The table below lists the work function and density of states near the Fermi level of 6 films with (110) faces that contain ruthenium, all calculated with LDA in SIESTA. All structures had first been relaxed with r2SCAN, and these relaxed structures were then used for the calculations.

| crystal | crystal structure | film | work function (eV) | DOS within 0.2 eV of the Fermi level (states/eV per atom) |
|---|---|---|---|---|
| RuMoSi(110) | half-Heusler | 10.2 Å | 4.45 | 0.659 |
| TiNbAl2Ru(110) | I4mm | 8.7 Å | 4.14 | 0.685 |
| TiRu(110) | CsCl type | 10.8 Å | 4.39 | 0.696 |
| NbAlRu2(110) | P4/mmm | 6.5 Å | 4.67 | 0.800 |
| Nb2PtRu(110) | P4/mmm | 6.0 Å | 4.49 | 1.065 |
| TiAlRu2(110) | P4/mmm | 4.3 Å | 4.58 | 1.223 |

Of the crystals in the table, NbAlRu2(110) has the largest work function (4.67 eV) and TiNbAl2Ru(110) has the smallest work function (4.14 eV). Broadly speaking, the work function and the density of states near the Fermi level rise together, though there are some exceptions. RuMoSi(110) and TiNbAl2Ru(110) are a case where the tendency fails, since RuMoSi(110) has the larger work function (4.45 eV compared with 4.14 eV) but a density of states near the Fermi level that is lower (0.659 states/eV per atom compared with 0.685 states/eV per atom). Taking the 3 crystals that contain titanium on their own gives a mean work function of 4.37 eV, while the rest of the table averages 4.54 eV.